Crystals that contain boron, calculated effective electron mass and minimum direct gap

6 crystals that contain boron. Columns: effective electron mass and minimum direct gap. Values calculated with r2SCAN, run in GPAW 26.7.0. Geometry from a prior relaxation with rev-vdW-DF2. The mean atomic mass column comes from the formula, not from the calculations.

```
crystal           mean atomic mass (u)  electron mass (mₑ)  minimum direct gap (eV)
GaBP2 (P-6m2)                     35.6               0.272                     1.21
AlB3As2N2 (Pmm2)                  29.7               0.471                     1.16
BN (R3m)                          12.4               0.497                     5.34
AlB3PN3 (Imm2)                    16.6               0.531                     2.55
BN (P6_3/mmc)                     12.4               0.542                     4.13
Al3B5N8 (Pmm2)                    15.4               0.659                     3.15
```

In most rows a higher mean atomic mass goes with a smaller effective electron mass. Al3B5N8 vs BN (R3m): the mean atomic mass of Al3B5N8 is higher (15.4 u vs 12.4 u), its effective electron mass larger (0.659 mₑ vs 0.497 mₑ). Contrary to the trend. Range of effective electron mass: from 0.272 mₑ for GaBP2 to 0.659 mₑ for Al3B5N8.